For this exercise we calculated the change in volume per atom and distance to the site's neighbours of 16 point defects in crystals that contain bismuth with PET-OMAD-S, using UPET, and collected the results in the table.

| crystal | crystal structure | defect | change in volume (%) | mean distance to neighbours (Å) |
|---|---|---|---|---|
| KBi2 | I4_1/amd | 12.5% Sr, +3.6% biaxial strain in the (001) plane | -0.416 | 3.97 |
| Ba2Ag2BiP | P-6m2 | 25% Cs | 5.208 | 3.92 |
| LiBi | P4/mmm | 25% Zn | -0.250 | 3.20 |
| Ag3Bi | Cu3Au type | Cd-doped, cell of 32 atoms | -1.448 | 2.94 |
| Ca3Ag3BiP2 | P-6 | Ge-doped, cell of 27 atoms | 0.873 | 2.90 |
| Li4Ag2PbBi | R3m | Al-doped, cell of 32 atoms | 0.969 | 2.85 |
| Cu2AuBi3 | P-3m1 | 8.33% Li | 0.189 | 2.82 |
| Ga2BiSb | R3m | 25% Te | 0.029 | 2.77 |
| Sr2ZnBiP | P2_1/m | Sb-doped, cell of 30 atoms | -0.596 | 2.65 |
| GaBi | zinc blende | Sn-doped, cell of 32 atoms | -0.725 | 2.62 |
| Y2CoAgBi2 | R3m | La-doped, cell of 24 atoms | 1.444 | 2.60 |
| Pt3Bi2S2 | I2_13 | Br-doped, cell of 28 atoms | 1.281 | 2.55 |
| PtBiSb | R3 | Si-doped, cell of 24 atoms | -1.698 | 2.54 |
| RuBiO3 | R3c | Sn-doped, cell of 30 atoms | -1.206 | 2.30 |
| CdSnBiP | R3m | Ga-doped, cell of 28 atoms | -1.754 | 2.29 |
| BiVO4 | I4_1/a | Hf-doped, cell of 24 atoms | 1.472 | 1.98 |

The change in volume per atom is largest for Ba2Ag2BiP with 25% Cs, at 5.208 %, and smallest for Ga-doped CdSnBiP, at -1.754 %. For these crystals, the change in volume per atom and the distance to the site's neighbours appear to vary independently of each other. The 5 crystals that contain silver have a mean change in volume per atom of 1.409 %, the others one of -0.334 %.